Below are maximum atomic spin moment and band gap for 7 crystals that contain gadolinium. These are calculated values, obtained with PW91 in FLEUR MaX-R8.1. Relaxation of the structures was done earlier with PBE, not with the method used here. Mean atomic mass comes from the chemical formula, not from the calculations.

| crystal | max. spin moment of an atom (μB) | band gap (eV) | mean atomic mass (u) |
|---|---|---|---|
| Gd2O3 (P-3m1) | 6.90 | 2.875 | 72.5 |
| GdYAl2O6 (R32) | 6.92 | 3.070 | 39.6 |
| GdBi2BrO4 (P4/mmm) | 6.92 | 1.072 | 89.9 |
| GdAlO3 (R-3c) | 6.92 | 2.936 | 46.4 |
| NaGdInHg (P4/nmm) | 6.95 | 0.000 | 123.9 |
| GdMn2Sb2 (P-3m1) | 6.96 | 0.000 | 102.1 |
| NaGdGa6 (P4/mmm) | 6.98 | 0.000 | 74.8 |

Of all crystals listed, NaGdGa6 has the largest maximum atomic spin moment (6.98 μB) and Gd2O3 the smallest (6.90 μB). In most cases, the crystal with the larger band gap has the smaller maximum atomic spin moment.

An exception: GdYAl2O6 has a larger band gap than Gd2O3 (3.070 eV against 2.875 eV), yet its maximum atomic spin moment of 6.92 μB is larger than the 6.90 μB of Gd2O3. The mean maximum atomic spin moment is 6.92 μB for crystals that contain oxygen, of which there are 4. For the rest it is 6.96 μB. PW91 usually gives band gaps smaller than measured values.